We collect here the minimum direct gap and energy above the bulk of 8 single layers. Each value was computed with PBE+D3 using SIESTA.

| crystal | minimum direct gap (eV) | energy above the bulk (J/m²) |
|---|---|---|
| MgH2O2 | 4.0 | 0.9 |
| BiSbTe2Se | 1.0 | 0.5 |
| Sb2TeSeS | 1.1 | 0.5 |
| GeSnSb4Te8 | 0.4 | 0.5 |
| SnO | 2.7 | 0.4 |
| Sn4Se3S5 | 1.0 | 0.4 |
| Sb4SeS5 | 1.0 | 0.3 |
| CdIBr | 2.7 | 0.2 |

MgH2O2 shows the largest minimum direct gap in the table, with 4.0 eV. GeSnSb4Te8 lies at the other end, with 0.4 eV. No systematic trend links the minimum direct gap to the energy above the bulk in this set. Averaged over the 4 crystals that contain antimony, the minimum direct gap is 0.9 eV. For the rest of the table the mean is 2.6 eV.